Calculations with r2SCAN, run in the unnamed plane-wave code, provide the band gap, mean nearest-neighbour distance, density and formation energy of the 10 crystals of space group I-42d that contain oxygen below.

```
crystal    band gap (eV)  mean nearest-neighbour distance (Å)  density (g/cm³)  formation energy (eV/atom)
CO2                8.595                                 1.39             3.22                     -0.9902
SiO2               6.569                                 1.61             2.23                     -3.0209
TiSi3O8            4.681                                 1.62             1.96                     -3.0455
Zn2SiO4            3.404                                 1.73             4.67                     -2.2456
GeO2               4.561                                 1.74             3.62                     -1.7450
Mg2GeO4            4.034                                 1.82             3.63                     -2.4972
SnO2               2.962                                 1.94             3.73                     -1.4046
TaNbGa2O8          2.547                                 1.97             6.18                     -2.5523
GaAgO2             0.452                                 1.98             6.43                     -1.3350
MgCdO2             1.673                                 2.03             5.06                     -2.0028
```

At 2.03 Å, the mean nearest-neighbour distance of MgCdO2 is the largest in the table. The smallest mean nearest-neighbour distance belongs to CO2, with 1.39 Å. A larger mean nearest-neighbour distance generally goes along with a smaller band gap in this table, although the trend is not strict. Against the trend, the band gap of GeO2 is larger than that of Zn2SiO4, 4.561 eV against 3.404 eV, although its mean nearest-neighbour distance is larger, 1.74 Å against 1.73 Å.